# Values of density and volume per atom in crystals of space group I4/mmm that contain iodine

This entry gives the calculated density and volume per atom for 6 crystals of space group I4/mmm that contain iodine, obtained with PBE+D3(BJ) in GPAW. Unlike the other columns, the mean atomic mass follows directly from the formula, not from the calculations.

\begin{tabular}{lrrr}
\hline
crystal & density (g/cm³) & mean atomic mass (u) & volume per atom (Å³) \\
\hline
Cs2RbI3 & 3.70 & 122.0 & 54.7 \\
KI3 & 4.41 & 104.9 & 39.6 \\
TlI3 & 6.27 & 146.3 & 38.7 \\
LaI2 & 6.23 & 130.9 & 34.9 \\
BiI2 & 7.61 & 154.3 & 33.7 \\
Au5HI4 & 8.01 & 149.3 & 31.0 \\
\hline
\end{tabular}

Crystals with a higher density tend to have a smaller volume per atom, though not in every case. Against the trend, the volume per atom of TlI3 is larger than that of LaI2, 38.7 Å³ against 34.9 Å³, although its density is higher, 6.27 g/cm³ against 6.23 g/cm³. The mean atomic mass divided by the volume per atom gives the density. The factor 1.6605 converts from u per Å³ to g/cm³.